# Computed change in volume per atom, distance to the site's neighbours and substitution energy of selected lithium-doped crystals that contain silver

This table collects calculated change in volume per atom, distance to the site's neighbours and substitution energy for 10 lithium-doped crystals that contain silver. The calculations were carried out in UPET with PET-OMat-S.

```
crystal      crystal structure                      defect  change in volume (%)  mean distance to neighbours (Å)  substitution energy (eV)
Al2NiCu2Ag                P4mm  Li-doped, cell of 24 atoms                 0.666                             2.56                      0.33
Al3CuAg                   P3m1  Li-doped, cell of 30 atoms                -0.948                             2.69                     -0.12
Cu8Ag3AuSn4                 Cm  Li-doped, cell of 32 atoms                -1.085                             2.79                     -0.83
Al2CuAg                   P4mm  Li-doped, cell of 32 atoms                -0.656                             2.81                     -0.53
ZnAg2                   I4/mmm  Li-doped, cell of 27 atoms                -0.250                             2.83                     -0.53
AgAu3               Cu3Au type  Li-doped, cell of 32 atoms                -0.771                             2.89                     -1.30
Ag                    P6_3/mmc  Li-doped, cell of 36 atoms                -0.341                             2.91                     -0.63
MgAg3                   I4/mmm  Li-doped, cell of 32 atoms                -0.498                             2.92                      0.06
TiAg                    P4/nmm  Li-doped, cell of 32 atoms                -0.326                             2.93                     -0.07
Mg6InAg                 P4/mmm  Li-doped, cell of 32 atoms                -0.702                             3.14                     -0.33
```

Of the crystals in the table, Li-doped Mg6InAg has the largest distance to the site's neighbours (3.14 Å) and Li-doped Al2NiCu2Ag has the smallest distance to the site's neighbours (2.56 Å). No clear trend links the distance to the site's neighbours to the change in volume per atom in this set of results. Averaged over the 3 crystals that contain aluminium, the distance to the site's neighbours is 2.69 Å, compared with 2.92 Å for the rest. Only neutral defects are considered, and their energies assume that atoms are exchanged with the pure elements.